### Crystals of space group C2/m, computed mean nearest-neighbour distance and formation energy

The table below lists the mean nearest-neighbour distance and formation energy of 13 crystals of space group C2/m, calculated with PET-OMat-S in UPET 0.3.1.

```
crystal     mean nearest-neighbour distance (Å)  formation energy (eV/atom)
TiMo                                       2.60                        0.08
NiCu                                       2.47                        0.02
NiCu3                                      2.52                        0.01
NiWSi4                                     2.37                       -0.16
TiAl3                                      2.78                       -0.16
AlCo2Ni                                    2.46                       -0.21
ZrTa2Ga9                                   2.71                       -0.26
BaNi2As2                                   2.56                       -0.64
HfAg2PbS4                                  2.65                       -0.69
ZrHf2Sn3N8                                 2.14                       -0.73
Ba3Cd2Sb4                                  3.14                       -0.77
Ta3NbN4                                    2.21                       -1.10
Na3In2Cl5                                  2.87                       -1.54
```

No clear relation between the formation energy and the mean nearest-neighbour distance is apparent in this table. The largest mean nearest-neighbour distance in the table belongs to Ba3Cd2Sb4, at 3.14 Å. The smallest belongs to ZrHf2Sn3N8, at 2.14 Å.